### Bulk modulus and Young's modulus in a set of crystals that contain lead

The table below gives the bulk modulus and Young's modulus of 9 crystals that contain lead. I calculated all values with SevenNet-0 in SevenNet.

```
crystal,structure,bulk modulus (GPa),Young's modulus (GPa)
TiTaPb2O6,Fm-3m,175,192
Sc2SnPbO6,R3,133,138
ZrHfPb2O6,R3m,121,135
HfFePb,P-62m,103,73
SrPb2F6,P-3m1,61,69
Cd2Pb3Se5,C2/m,48,55
Pb2SbF,P4/mmm,46,34
Cd3PbTe4,R3m,32,21
SrCa6Pb,P4/mmm,18,17
```

Of the crystals in the table, TiTaPb2O6 has the highest bulk modulus (175 GPa) and SrCa6Pb the lowest (18 GPa). Every crystal holds the same rank in Young's modulus as in bulk modulus. Crystals that contain oxygen, of which there are 3, average 143 GPa in bulk modulus, while the others average 51 GPa.